# Computed minimum optical phonon frequency, minimum direct gap and maximum zone-centre phonon frequency without LO shift for crystals that contain oxygen

Listed below are 9 crystals that contain oxygen with their minimum optical phonon frequency, minimum direct gap and maximum zone-centre phonon frequency without LO shift, all calculated with PBE+U using VASP.

| crystal | structure | min. optical phonon at Γ (cm⁻¹) | minimum direct gap (eV) | max. phonon at Γ, no LO shift (cm⁻¹) |
|---|---|---|---|---|
| Ba2CaMoO6 | Fm-3m | -76.47 | 2.368 | 766.0 |
| CoAgO2 | R-3m | 91.19 | 2.257 | 644.5 |
| ScAlCu2O4 | P-3m1 | 48.21 | 2.982 | 727.6 |
| CsLiWO4 | F-43m | -70.55 | 4.465 | 954.7 |
| CsLiCrO4 | F-43m | -42.31 | 3.061 | 899.1 |
| BaTiSO2 | P4/mmm | -335.47 | 1.178 | 361.1 |
| CaMoPb2O6 | Fm-3m | -188.29 | 1.965 | 799.5 |
| CsLiMoO4 | F-43m | -71.28 | 4.599 | 896.0 |
| HfSnO3 | cubic perovskite | -164.11 | 1.796 | 562.3 |

Among these crystals, the maximum zone-centre phonon frequency without LO shift is highest for CsLiWO4 (954.7 cm⁻¹) and lowest for BaTiSO2 (361.1 cm⁻¹). As a tendency, the minimum direct gap increases with the maximum zone-centre phonon frequency without LO shift. An exception appears when CaMoPb2O6 is compared with ScAlCu2O4. With a maximum zone-centre phonon frequency without LO shift of 799.5 cm⁻¹ against 727.6 cm⁻¹, CaMoPb2O6 has the higher maximum zone-centre phonon frequency without LO shift, while its minimum direct gap (1.965 eV) is smaller than that of ScAlCu2O4 (2.982 eV). Although CsLiCrO4 and CsLiMoO4 are close in maximum zone-centre phonon frequency without LO shift (899.1 cm⁻¹ against 896.0 cm⁻¹), their minimum direct gaps are 3.061 eV and 4.599 eV. In the table of phonon frequencies, imaginary modes are listed as negative numbers. Such modes indicate that the structure is unstable in the given form.